**Mean nearest-neighbour distances of crystals of space group C2/m**

Calculated values, PET-MAD-S 1.6+D3(BJ) in UPET 0.3.1: mean nearest-neighbour distances for 10 crystals of space group C2/m, one row per crystal. Mean atomic masses follow from the formulas alone.

```
crystal	mean nearest-neighbour distance (Å)	mean atomic mass (u)
Al2O3	1.7821	20
LiGaSiO4	1.7255	24
AlGaO3	1.8312	29
AlBiO3	1.9553	57
Zr4Hf3SnS16	2.5498	64
Rb4PdPtC4	2.1391	69
Sn3Se2S4	2.5872	71
SbBr3	2.8154	90
Bi2Sb2Te5Se	3.0167	138
Bi4AsTe4Cl	3.0220	146
```

On the whole the mean atomic mass goes up with the mean nearest-neighbour distance, with some exceptions. Al2O3 and LiGaSiO4 do not fit the trend: mean nearest-neighbour distance 1.7821 Å against 1.7255 Å, yet mean atomic mass 20 u against 24 u, so the mean atomic mass of Al2O3 is lower. Of all rows, Bi4AsTe4Cl shows the largest mean nearest-neighbour distance, at 3.0220 Å. The smallest mean nearest-neighbour distance belongs to LiGaSiO4, at 1.7255 Å.